The values in the table are computed ones: the mean nearest-neighbour distance and density of 14 crystals of three elements, from PBE runs in GPAW.

```
crystal            mean nearest-neighbour distance (Å)  density (g/cm³)
ScGaN2 (P4/mmm)                                   2.20              5.5
ZrCr3B2 (P6/mmm)                                  2.29              6.5
NbMnB2 (Amm2)                                     2.05              7.0
VMoN2 (P-3m1)                                     2.11              7.7
Zr3WSi4 (Pm)                                      2.57              7.1
ZrBeSi (P6_3/mmc)                                 2.38              4.9
Si10SnC (Cm)                                      2.24              2.9
ZrHfS4 (P2_1/m)                                   2.57              5.4
ZrMoSi2 (R-3m)                                    2.56              5.8
MgHgO2 (P3m1)                                     2.06              7.1
ZrTiGe2 (R-3m)                                    2.64              6.2
ScGa3N4 (Pm-3m)                                   2.18              6.2
ScCuF4 (R-3m)                                     2.15              4.2
LuCdGe (P6_3mc)                                   2.88              9.3
```

LuCdGe has the largest mean nearest-neighbour distance in the table, at 2.88 Å, and NbMnB2 has the smallest mean nearest-neighbour distance, at 2.05 Å. In this table the density and the mean nearest-neighbour distance show no clear relation to each other. With nearly equal density (7.0 g/cm³ and 7.1 g/cm³), NbMnB2 and Zr3WSi4 still end up with quite different values of the mean nearest-neighbour distance, 2.05 Å and 2.57 Å.

The volumes from PBE are usually slightly too large, which leaves the densities slightly too low.